**Properties of crystals that contain arsenic: density, formation energy and mean nearest-neighbour distance**

Listed here are 16 crystals that contain arsenic with their density, formation energy and mean nearest-neighbour distance. The values were calculated with LAK, using VASP. Mean atomic masses are derived from the formulae, not from the calculations.

| crystal | structure | density (g/cm³) | formation energy (eV/atom) | mean atomic mass (u) | mean nearest-neighbour distance (Å) |
|---|---|---|---|---|---|
| Al3AsPN | Imm2 | 3.20 | -0.661 | 33 | 2.197 |
| Ca3SbAs | Pmm2 | 2.83 | -1.001 | 63 | 3.019 |
| Sc6AsN5 | P31m | 3.51 | -1.715 | 35 | 2.156 |
| GaIn2AsP2 | P3m1 | 4.67 | -0.443 | 73 | 2.512 |
| In6AsN5 | P31m | 6.42 | -0.148 | 69 | 2.229 |
| Al5Ga2In3As10 | Pm | 4.47 | -0.504 | 68 | 2.507 |
| Al4SbAs3 | Pmm2 | 3.74 | -0.472 | 57 | 2.513 |
| Al6AsN5 | P31m | 3.53 | -1.238 | 26 | 1.943 |
| SrBiAsO6 | P312 | 5.96 | -1.726 | 52 | 1.968 |
| GaIn3As2P2 | Pmm2 | 4.86 | -0.455 | 78 | 2.537 |
| K2Ca2SbAs | P4mm | 2.70 | -0.903 | 59 | 3.173 |
| AlPt2Ir2As | P4mm | 14.95 | -0.312 | 146 | 2.405 |
| Al2AsP | P-6m2 | 3.89 | -0.236 | 40 | 2.566 |
| Al2In2Sb3As | Amm2 | 4.69 | -0.301 | 90 | 2.680 |
| Al3GaSbAs3 | Ima2 | 4.07 | -0.446 | 62 | 2.513 |
| Ga3As2P | I-4m2 | 4.71 | -0.507 | 65 | 2.450 |

Crystals with a higher mean atomic mass tend to have a higher density as well, although the relation is not strict. One exception is Ca3SbAs: its mean atomic mass of 63 u is higher than the 40 u of Al2AsP, but its density, 2.83 g/cm³, is lower than that of Al2AsP, 3.89 g/cm³. Its atoms taking up more room (37.1 Å³ per atom against 17.1 Å³), Ca3SbAs is less dense than Al2AsP in spite of being made of heavier atoms. Because density is mean atomic mass divided by volume per atom, the difference in volume decides the matter. Al5Ga2In3As10 and SrBiAsO6 also depart from the tendency: Al5Ga2In3As10 has the higher mean atomic mass (68 u against 52 u), yet its density of 4.47 g/cm³ is lower than the 5.96 g/cm³ of SrBiAsO6. Density equals mean atomic mass divided by volume per atom. For Al5Ga2In3As10 the volume per atom is 25.4 Å³, against 14.5 Å³ for SrBiAsO6, and this is enough to make Al5Ga2In3As10 the less dense crystal even though its atoms are heavier. At one end of the range stands AlPt2Ir2As, with a density of 14.95 g/cm³. At the other stands K2Ca2SbAs, with 2.70 g/cm³.